Table 1 lists the density and mean nearest-neighbour distance of 13 crystals of three elements, calculated at the r2SCAN level with the unnamed plane-wave code.

| crystal | density (g/cm³) | mean nearest-neighbour distance (Å) |
|---|---|---|
| Ba3SiO5 (I4/mcm) | 5.75 | 2.12 |
| W6MoN7 (P-6m2) | 15.11 | 2.18 |
| CaSeO4 (I4_1/a) | 4.09 | 1.78 |
| In2Cd3Ag3 (Fmmm) | 9.17 | 3.04 |
| Ti3AlB (Pm-3m) | 3.91 | 2.30 |
| Gd2CuO4 (I4/mmm) | 8.22 | 2.13 |
| Ti4AlRu5 (P4/mmm) | 8.46 | 2.62 |
| MgSb2O6 (P4_2/mnm) | 5.99 | 1.99 |
| LiSbSe2 (P2_1/m) | 4.82 | 2.63 |
| Si3Ge4Sn (Amm2) | 4.45 | 2.43 |
| InAlSb2 (Pmn2_1) | 4.98 | 2.71 |
| Al3Ru3W2 (P-6m2) | 10.82 | 2.66 |
| TlBiO3 (Pbcm) | 8.59 | 2.11 |

In2Cd3Ag3 shows the largest mean nearest-neighbour distance in the set, 3.04 Å, and CaSeO4 the smallest, 1.78 Å. Comparing the density with the mean nearest-neighbour distance across the table reveals no clear trend.